For 11 films that contain oxygen I calculated the band gap, electron affinity and surface energy with PBE, using GPAW, and the following table sets out the results.

```
crystal	crystal structure	film	band gap (eV)	electron affinity (eV)	surface energy (J/m²)
Cu3AgO2(0001)	R-3m	9.4 Å	0.904	4.5	0.20
WPbO4(001)	I4_1/a	6.1 Å	3.624	3.7	0.20
TeO2(010)	P2_12_12_1	7.7 Å	3.044	2.8	0.26
BaWO4(001)	I4_1/a	6.5 Å	4.556	2.3	0.33
SnCO4(100)	I-4	7.3 Å	2.439	5.5	0.48
YVO4(001)	I4_1/a	11.3 Å	2.640	4.6	0.61
BaMgC2O6(11-20)	R-3m	5.1 Å	3.937	2.4	0.69
Na6PbO5(100)	I4mm	7.8 Å	0.173	3.5	0.78
MgO(001)	rock salt	17.0 Å	3.644	1.6	0.89
ScInO3(0001)	R-3	9.7 Å	2.789	3.4	1.05
Mg2ZnO3(001)	Immm	13.6 Å	1.443	3.0	2.00
```

Where the band gap is larger, the electron affinity is mostly smaller. Compare WPbO4(001) and Mg2ZnO3(001). The band gap is 3.624 eV for WPbO4(001) and 1.443 eV for Mg2ZnO3(001), the electron affinity 3.7 eV and 3.0 eV. Here the crystal with the larger band gap has the larger electron affinity, contrary to the trend.